I used GPAW with HSE06@PBE to calculate the minimum direct gaps of 17 crystals that contain zinc. The table collects the results. The structures used here were relaxed beforehand with PBEsol. The mean atomic mass is listed for reference and follows from the formula alone.

| crystal | minimum direct gap (eV) | mean atomic mass (u) |
|---|---|---|
| Mg2Zn2SiGeO8 (Cm) | 3.96 | 29.1 |
| ZnWO4 (F-43m) | 6.69 | 52.2 |
| ZnGe2O5 (Cmcm) | 3.62 | 36.3 |
| LiZnPO4 (I-4) | 7.10 | 23.9 |
| Zn2Hg2SeS3 (P3m1) | 1.21 | 88.4 |
| Zn4Te3S (P-43m) | 1.95 | 84.5 |
| Mg5ZnO6 (P31m) | 4.68 | 23.6 |
| ZnCd7Te8 (P3m1) | 1.46 | 117.1 |
| Sr2ZnN2 (I4/mmm) | 1.76 | 53.7 |
| ZnS (P4_2/mnm) | 3.52 | 48.7 |
| Zn3CdSe4 (Amm2) | 2.03 | 78.1 |
| Ca2ZnN2 (I4/mmm) | 2.03 | 34.7 |
| ZnCd3HgTe5 (Cm) | 1.22 | 124.1 |
| CaZn2Cd3S6 (P3m1) | 2.45 | 58.4 |
| Ca2ZnMoO6 (I4/m) | 4.20 | 33.7 |
| ZnPtF6 (R-3) | 4.34 | 46.8 |
| CaZnAsI (Pmm2) | 2.35 | 76.8 |

As a rule, the minimum direct gap falls as the mean atomic mass rises in this table, though not in every case. I note ZnWO4 and Mg2Zn2SiGeO8 as one departure from the rule. The mean atomic mass of ZnWO4 (52.2 u) is higher than that of Mg2Zn2SiGeO8 (29.1 u), and still its minimum direct gap, 6.69 eV, is larger than 3.96 eV. Averaged over the 6 crystals that contain oxygen, the minimum direct gap is 5.04 eV. For the rest it is 2.21 eV.